Calculated band gap and effective hole mass of crystals of space group Cm that contain nitrogen

The table below gives calculated band gap and effective hole mass for 7 crystals of space group Cm that contain nitrogen, obtained with PBEsol as implemented in GPAW 26.7.0. Unlike the other columns, the mean atomic mass comes straight from the composition and involves no calculation of the crystal.

| crystal | band gap (eV) | mean atomic mass (u) | hole mass (mₑ) |
|---|---|---|---|
| Hf2N2O | 1.81 | 80.20 | 1.3 |
| Zr5HfN6O3 | 1.66 | 51.11 | 1.1 |
| Y3Sc2InN6 | 0.62 | 46.29 | 0.6 |
| Al3In2P4N | 0.62 | 44.85 | 0.4 |
| SiGe3Sn2N8 | 1.15 | 42.53 | 0.8 |
| Y2Al3GaN6 | 2.12 | 34.38 | 1.4 |
| Sc2Al3InN6 | 1.68 | 30.81 | 0.9 |

Across the set, effective hole mass ranges from 0.4 mₑ for Al3In2P4N to 1.4 mₑ for Y2Al3GaN6. There is a broad tendency for a larger effective hole mass to go with a larger band gap. One counter-example is Zr5HfN6O3, whose effective hole mass of 1.1 mₑ is larger than the 0.9 mₑ of Sc2Al3InN6. Even so, its band gap is smaller, at 1.66 eV compared with 1.68 eV. The mean effective hole mass is 0.6 mₑ for the 3 crystals that contain indium and 1.1 mₑ for those that do not.